Calculated with r2SCAN in Quantum ESPRESSO: density of states near the Fermi level and Fermi velocity for 13 crystals of space group I4/mmm. Relaxation of the structures was done earlier, with PBEsol. The mean atomic mass column comes from the formula, not from the calculations.

```
crystal  DOS within 0.2 eV of the Fermi level (states/eV per atom)  mean Fermi velocity (×10⁵ m/s)  mean atomic mass (u)
Ta2W                                                           0.9                           5.447                 181.9
Cu                                                             0.3                          11.590                  63.5
Fe2NiPt                                                        0.6                           5.201                  91.4
Al2Mo                                                          0.9                           3.258                  50.0
WMo2                                                           0.5                           7.657                 125.2
Ti2W                                                           1.6                           2.835                  93.2
Au                                                             0.3                          14.480                 197.0
TaW2                                                           0.4                           8.102                 182.9
LaC2                                                           0.3                           8.632                  54.3
Fe2PdPt                                                        0.6                           5.062                 103.3
LaSi2                                                          0.4                           7.531                  65.0
TaMo2                                                          0.4                           8.255                 124.3
Co2W                                                           0.7                           2.764                 100.6
```

A higher Fermi velocity generally goes with a lower density of states near the Fermi level here, though not in every case. Ta2W and Fe2PdPt go against this: Ta2W has the higher Fermi velocity (5.447 ×10⁵ m/s against 5.062 ×10⁵ m/s) but the higher density of states near the Fermi level (0.9 states/eV per atom against 0.6 states/eV per atom). Au has the highest Fermi velocity at 14.480 ×10⁵ m/s. Co2W has the lowest Fermi velocity at 2.764 ×10⁵ m/s.